For 9 crystals that contain bromine, the volume per atom, band gap and density given below were calculated with r2SCAN, using GPAW 26.7.0.

```
crystal             structure  volume per atom (Å³)  band gap (eV)  density (g/cm³)
AgBr              zinc blende                  30.7           1.51             5.08
RbHgBr3      cubic perovskite                  34.8           0.00             5.02
CsPbIBr2                 Amm2                  44.7           1.72             4.66
Cs2PbPBr                 Cmmm                  43.6           0.00             4.45
Cs2SnPbBr6              Fm-3m                  40.6           1.27             4.38
CaBr2                fluorite                  30.3           4.35             3.66
CsGeBrCl2                  Cm                  33.3           1.60             3.56
SrLi4Te2Br2            P4/mmm                  29.7           2.84             3.30
NaBr                rock salt                  26.4           4.98             3.24
```

Crystals with a larger volume per atom generally have a smaller band gap. CsPbIBr2 and RbHgBr3 are one exception. CsPbIBr2 has the larger volume per atom of the two, 44.7 Å³ compared with 34.8 Å³, while its band gap, 1.72 eV, is larger than that of RbHgBr3, 0.00 eV. Whether each of these crystals can be prepared is not determined by such calculations. Some are known only as theoretical structures.